### Calculated density and volume per atom for crystals that contain gallium

This table holds density and volume per atom for 10 crystals that contain gallium. The values come from SG4 calculations in VASP 6.6.1. Mean atomic masses are taken from the formula and were not calculated.

\begin{tabular}{lrrr}
\hline
crystal & density (g/cm³) & mean atomic mass (u) & volume per atom (Å³) \\
\hline
Ga2TeSe2 (I4\_1md) & 5.1 & 85 & 27.938 \\
Ga3In2As5 (Imm2) & 5.5 & 81 & 24.676 \\
Ga3InAs4 (P-43m) & 5.4 & 78 & 23.879 \\
BaGaGeF (P4/nmm) & 5.8 & 75 & 21.345 \\
AlGaSbAs (Pmm2) & 4.8 & 73 & 25.612 \\
Ga2TeS2 (I4\_1md) & 4.4 & 66 & 24.913 \\
Al2Ga3As5 (Imm2) & 4.7 & 64 & 22.643 \\
GaN (rock salt) & 7.4 & 42 & 9.372 \\
Ga3AlN4 (R3m) & 5.5 & 37 & 11.086 \\
MgGa2O4 (spinel) & 5.2 & 33 & 10.433 \\
\hline
\end{tabular}

The volume per atom ranges from 9.372 Å³ for GaN to 27.938 Å³ for Ga2TeSe2. As a rule, a larger volume per atom goes with a higher mean atomic mass in this table. AlGaSbAs runs against this: its volume per atom is larger than that of Ga3In2As5 (25.612 Å³ against 24.676 Å³), but its mean atomic mass is lower (73 u against 81 u). Likewise, Ga2TeS2 has a larger volume per atom than Ga3InAs4 (24.913 Å³ against 23.879 Å³), while its mean atomic mass is lower: 66 u against 78 u. The 4 crystals that contain arsenic have a mean volume per atom of 24.203 Å³, the others one of 17.514 Å³.